**Calculated band gap, ionisation energy and electron affinity for films that contain carbon**

Below are band gap, ionisation energy and electron affinity of 9 films that contain carbon. We calculated them with CP2K 2026.2 at the PBE+D3(BJ) level. We did not relax the structures again here. They had already been relaxed with PBEsol.

| crystal | crystal structure | film | band gap (eV) | ionisation energy (eV) | electron affinity (eV) |
|---|---|---|---|---|---|
| Si2GeC(11-20) | P3m1 | 3.4 Å | 0.58 | 4.9 | 4.4 |
| Si4Ge2SnC3(11-20) | P3m1 | 3.5 Å | 0.77 | 5.0 | 4.2 |
| Si2GeSnC2(11-20) | P3m1 | 3.5 Å | 0.57 | 4.8 | 4.2 |
| Si2Ge4Sn3C(100) | Imm2 | 4.0 Å | 0.43 | 4.5 | 4.1 |
| SiC3(11-20) | R3m | 4.2 Å | 0.46 | 4.5 | 4.0 |
| ZnSiCS(11-20) | R3m | 9.9 Å | 1.03 | 4.9 | 3.8 |
| KLaC2O6(100) | Pmn2_1 | 5.1 Å | 3.40 | 5.8 | 2.4 |
| SiC(11-20) | wurtzite | 10.8 Å, H-capped | 2.85 | 5.0 | 2.2 |
| Sr2Li2TeC(100) | Pmn2_1 | 8.2 Å | 0.30 | 2.3 | 2.0 |

In this table, band gap and ionisation energy tend to rise together. Compare ZnSiCS(11-20) (band gap 1.03 eV, ionisation energy 4.9 eV) with Si4Ge2SnC3(11-20) (band gap 0.77 eV, ionisation energy 5.0 eV). Here the crystal with the larger band gap has the lower ionisation energy. Averaged over the 4 crystals that contain germanium, the band gap is 0.59 eV. For the rest it is 1.61 eV.